We calculated the Poisson's ratio, volume per atom and Debye temperature of 11 crystals of two elements with PET-MAD-S 1.6 in UPET. The table gives the values.

```
crystal              Poisson's ratio  volume per atom (Å³)  elastic Debye temperature (K)
GaN (rock salt)               0.2545                   9.4                         704.24
Zn2C (antifluorite)           0.2928                  11.3                         477.03
CuRh3 (Cu3Au type)            0.3213                  13.3                         387.61
Hf3P4 (C2/m)                  0.1766                  20.0                         354.96
Cu3Pt (Cu3Au type)            0.3141                  12.5                         343.11
Ge4Sn (Imm2)                  0.2557                  25.4                         275.03
TaW (Imma)                    0.3297                  16.9                         257.58
MgPd (R-3m)                   0.3744                  16.3                         249.36
Ta5W3 (P2/m)                  0.3525                  17.1                         230.67
YAg (Cmcm)                    0.3526                  24.7                         202.41
HgTe (P3_121)                 0.2825                  33.3                          95.41
```

Across the table, the Debye temperature was generally lower for crystals whose volume per atom was larger. Hf3P4 did not follow this tendency. Its volume per atom was larger than that of MgPd (20.0 Å³ against 16.3 Å³), yet its Debye temperature was higher, at 354.96 K against 249.36 K.

Ge4Sn and Ta5W3 were a further exception: Ge4Sn had the larger volume per atom of the two (25.4 Å³ against 17.1 Å³), yet its Debye temperature was higher than that of Ta5W3 (275.03 K against 230.67 K). The largest volume per atom in the table was found for HgTe (33.3 Å³), the smallest volume per atom for GaN (9.4 Å³).